## Crystals that contain titanium compared by mean nearest-neighbour distance and formation energy

The table below lists the mean nearest-neighbour distance and formation energy of 7 crystals that contain titanium, as calculated with PBE in VASP 6.6.1.

```json
[
  {"crystal": "Ti3Ni2 (P-3m1)", "mean nearest-neighbour distance (Å)": 2.531, "formation energy (eV/atom)": -0.140},
  {"crystal": "TiGa6W (C2/m)", "mean nearest-neighbour distance (Å)": 2.676, "formation energy (eV/atom)": -0.141},
  {"crystal": "TiZn (CsCl type)", "mean nearest-neighbour distance (Å)": 2.725, "formation energy (eV/atom)": -0.189},
  {"crystal": "TiNbSi2 (Cmmm)", "mean nearest-neighbour distance (Å)": 2.582, "formation energy (eV/atom)": -0.430},
  {"crystal": "TiGeN2 (R-3m)", "mean nearest-neighbour distance (Å)": 2.176, "formation energy (eV/atom)": -0.467},
  {"crystal": "TiPtRuSi2 (I-4m2)", "mean nearest-neighbour distance (Å)": 2.462, "formation energy (eV/atom)": -0.628},
  {"crystal": "ZrTi2Pb3O9 (P-3m1)", "mean nearest-neighbour distance (Å)": 2.109, "formation energy (eV/atom)": -2.360}
]
```

On the whole, the formation energy is higher where the mean nearest-neighbour distance is larger, though the tendency is not without exceptions. Not every pair fits, however. For TiZn and Ti3Ni2 the mean nearest-neighbour distance is 2.725 Å and 2.531 Å, and the formation energy is -0.189 eV/atom and -0.140 eV/atom, so the larger mean nearest-neighbour distance here goes with the lower formation energy. No crystal in the table exceeds Ti3Ni2 in formation energy, which reaches -0.140 eV/atom there, and none falls below ZrTi2Pb3O9, at -2.360 eV/atom.